This memo covers 11 point defects in crystals that contain arsenic. Their density of states near the Fermi level and change in volume per atom were calculated with GPAW 26.7.0 using PBE, and the results are tabulated below.

\begin{tabular}{lrrrr}
\hline
crystal & crystal structure & defect & DOS within 0.4 eV of the Fermi level (states/eV per atom) & change in volume (\%) \\
\hline
GaInSbAs & R3m & 14.3\% Se & 0.14 & 1.378 \\
SbAs4 & C2/m & Si-doped, cell of 30 atoms & 0.17 & -1.308 \\
Li2Mg3As2S & P4/mmm & Ge-doped, cell of 32 atoms & 0.21 & 0.483 \\
PdAs2 & Pa-3 & 6.25\% S & 0.29 & -0.320 \\
TiAlAs & Fdd2 & Ta-doped, +2.4\% biaxial strain in the (001) plane, cell of 24 atoms & 0.35 & 0.014 \\
Cu3AsSe4 & I-42m & 16.7\% Zn & 0.43 & 2.277 \\
CsCu4As3 & P4/mmm & Sn-doped, cell of 32 atoms & 0.46 & 2.083 \\
NiAsSe & P2\_13 & Ge-doped, cell of 24 atoms & 0.49 & -0.245 \\
CoAgAs4 & R-3m & 25\% Ge & 0.52 & -0.995 \\
Ti2GaAs3 & P-6m2 & Cd-doped, cell of 24 atoms & 0.52 & -1.373 \\
La6GaAs & P4/mmm & Ge-doped, cell of 32 atoms & 1.19 & 0.348 \\
\hline
\end{tabular}

The density of states near the Fermi level and the change in volume per atom do not appear to be related in any consistent way here.